## Minimum direct gap, volume per atom and density of crystals of two elements

In this section we compare 7 crystals of two elements. With HSE12 in the unnamed plane-wave code, we calculate their minimum direct gap, volume per atom and density, which the table lists. We obtain the mean atomic mass from the formula, not from the calculations.

| crystal | structure | minimum direct gap (eV) | volume per atom (Å³) | mean atomic mass (u) | density (g/cm³) |
|---|---|---|---|---|---|
| CaO | rock salt | 6.257 | 13.74 | 28.04 | 3.39 |
| Y2S3 | P-3m1 | 3.340 | 23.31 | 54.80 | 3.90 |
| Y2Se3 | P-3m1 | 2.552 | 26.83 | 82.95 | 5.13 |
| Y2O3 | P-3m1 | 6.583 | 13.39 | 45.16 | 5.60 |
| Ga2Te5 | I4/m | 1.913 | 32.46 | 111.06 | 5.68 |
| TeO3 | R-3c | 3.614 | 11.42 | 43.90 | 6.38 |
| PbSe | rock salt | 0.930 | 29.32 | 143.09 | 8.10 |

The volume per atom and the minimum direct gap mostly move in opposite directions: a larger volume per atom usually comes with a smaller minimum direct gap. CaO does not follow this trend. Its volume per atom is larger than that of TeO3 (13.74 Å³ against 11.42 Å³), but its minimum direct gap is larger (6.257 eV against 3.614 eV). The 3 crystals that contain oxygen have a mean volume per atom of 12.85 Å³, while the others average 27.98 Å³.